The values in the table are not measured but calculated: minimum direct gap, mean nearest-neighbour distance and ionisation energy for 6 films that contain beryllium, obtained with r2SCAN in VASP.

| crystal | crystal structure | film | minimum direct gap (eV) | mean nearest-neighbour distance (Å) | ionisation energy (eV) |
|---|---|---|---|---|---|
| BeSiAs2(110) | I-42d | 15.1 Å | 1.30 | 2.27 | 5.407 |
| MgBeSe2(11-20) | P3m1 | 7.8 Å | 3.72 | 2.27 | 6.254 |
| Zn2BeS3(11-20) | P3m1 | 3.7 Å | 3.94 | 2.13 | 6.642 |
| BeS(10-10) | wurtzite | 14.8 Å | 4.60 | 2.07 | 6.632 |
| BeO(001) | P4_2/mnm | 5.4 Å | 6.09 | 1.55 | 7.377 |
| BeF2(0001) | P3_121 | 12.2 Å | 7.95 | 1.51 | 10.160 |

- On the whole, a larger minimum direct gap goes with a higher ionisation energy in this table.
- Check BeS(10-10) and Zn2BeS3(11-20) for yourself. BeS(10-10) has the larger minimum direct gap (4.60 eV, against 3.94 eV for Zn2BeS3(11-20)), yet its ionisation energy (6.632 eV) is lower than that of Zn2BeS3(11-20) (6.642 eV).
- The ionisation energy ranges from 5.407 eV for BeSiAs2(110) up to 10.160 eV for BeF2(0001).